### Computed band gap and ionisation energy, films that contain aluminium

The table below lists the band gap and ionisation energy of 18 films that contain aluminium, which we calculate with PBE in SIESTA 5.4.2.

| crystal | crystal structure | film | band gap (eV) | ionisation energy (eV) |
|---|---|---|---|---|
| NaAlGe(100) | P4/nmm | 4.2 Å | 0.2 | 2.87 |
| Sc2Al2InN5(110) | C2/m | 8.8 Å | 0.7 | 3.17 |
| Al2SbP(110) | – | 8 Å, Sb at the surface | 0.2 | 4.13 |
| Al2GaIn2Sb5(11-20) | R3m | 9.0 Å | 0.9 | 4.57 |
| AlB2SbP2(11-20) | P3m1 | 7.2 Å | 0.4 | 4.77 |
| Al2Ga2InAs5(11-20) | R3m | 6.2 Å | 0.4 | 5.04 |
| Al4SbAsP2(010) | Cm | 10.1 Å | 0.7 | 5.05 |
| Al2B2PN3(010) | Cm | 4.0 Å | 0.7 | 5.07 |
| AlGaSbP(11-20) | P3m1 | 4.1 Å | 1.6 | 5.25 |
| Al2In3P5(11-20) | R3m | 8.2 Å | 1.5 | 5.35 |
| Al3B2P5(100) | Imm2 | 3.6 Å | 1.4 | 5.43 |
| Al4GaP5(100) | I-4m2 | 7.8 Å | 1.4 | 5.50 |
| GaAlP2(11-20) | P3m1 | 7.8 Å | 1.8 | 5.59 |
| AlP(110) | – | 8 Å, P at the surface | 1.4 | 5.60 |
| AlAgSe2(110) | I-42d | 6.4 Å | 1.5 | 5.72 |
| LaAlO3(11-20) | R-3c | 8.1 Å | 3.8 | 6.04 |
| Al2O3(11-20) | R3m | 7.6 Å | 3.1 | 6.72 |
| AlGaO3(100) | C2/m | 11.8 Å | 2.9 | 7.21 |

Crystals with a larger band gap mostly have a higher ionisation energy as well. One departure is seen for AlGaSbP(11-20), whose band gap of 1.6 eV is larger than the 1.4 eV of AlP(110), while its ionisation energy of 5.25 eV is lower than the 5.60 eV of AlP(110). A mean ionisation energy of 6.66 eV holds for the 3 crystals that contain oxygen, against 4.87 eV for the remaining ones. The table places AlGaO3(100) at one end of the ionisation energy range, with 7.21 eV, and NaAlGe(100) at the other, with 2.87 eV.